The table lists the density of states near the Fermi level, density and mean nearest-neighbour distance of 8 crystals of two elements. The values were calculated with LDA in Quantum ESPRESSO. The mean atomic mass depends only on the formula. The calculations do not affect it.

```
crystal	DOS within 0.2 eV of the Fermi level (states/eV per atom)	density (g/cm³)	mean nearest-neighbour distance (Å)	mean atomic mass (u)
Pd3Sn (Fm-3m)	0.4	11.837	2.7123	109.49
GaMo3 (Pm-3n)	0.4	10.226	2.5114	89.39
NiMo (WC type)	0.9	10.158	2.5934	77.32
Nb3Si (Pm-3n)	1.3	8.017	2.5881	76.70
BaSi2 (P6/mmm)	0.6	4.527	2.7012	64.50
Cr3Ge (Pm-3n)	0.7	8.387	2.3113	57.15
V7Cu (Im-3m)	1.2	7.103	2.5171	52.52
GaSi (I-4m2)	0.4	5.038	2.5488	48.90
```

The density does not follow the density of states near the Fermi level in any clear way here.